**Calculated formation energy and band gap of crystals of space group Fm-3m that contain oxygen**

The 14 crystals of space group Fm-3m that contain oxygen in the table below are compared by their formation energy and band gap, which were computed with Quantum ESPRESSO at the PBE level. It should be said that the mean atomic mass does not come from the calculations but simply from the formula of each crystal. Band gaps calculated with PBE are usually smaller than the measured ones.

| crystal | mean atomic mass (u) | formation energy (eV/atom) | band gap (eV) |
|---|---|---|---|
| Sr2HfPbO6 | 65.7 | −2.472 | 2.352 |
| Ca2HfSnO6 | 47.3 | −2.659 | 3.553 |
| Rb2TaNbO6 | 54.1 | −2.496 | 1.725 |
| ZrFePb2O6 | 65.7 | −1.773 | 0.000 |
| NaSr2ClO6 | 33.0 | −1.234 | 0.987 |
| Li2TaNbO6 | 38.4 | −2.492 | 1.997 |
| Sr2CuWO6 | 51.9 | −2.204 | 0.000 |
| Ca2SbPO6 | 32.9 | −2.001 | 2.048 |
| Na2TaNbO6 | 41.6 | −2.562 | 1.944 |
| La2MnNiO6 | 48.7 | −2.413 | 0.450 |
| Sr2LiReO6 | 46.4 | −2.348 | 1.821 |
| Sr2NbGaO6 | 43.4 | −2.683 | 3.350 |
| Ba2LaNbO6 | 60.2 | −2.994 | 3.075 |
| Ba3WO6 | 69.2 | −2.571 | 2.682 |

The formation energy ranges from −2.994 eV/atom for Ba2LaNbO6, which has the lowest formation energy, up to −1.234 eV/atom for NaSr2ClO6, which has the highest formation energy. Crystals with a larger band gap tend to have a lower formation energy, although this is a general tendency and not a strict rule. Not all crystals fit this pattern, as the case of Ca2SbPO6 and Rb2TaNbO6 shows: the band gap of Ca2SbPO6 is larger (2.048 eV against 1.725 eV), while its formation energy is higher (−2.001 eV/atom against −2.496 eV/atom). If the table is split into the 5 crystals that contain niobium and the others, the mean formation energy is −2.645 eV/atom for the first group and −2.186 eV/atom for the second.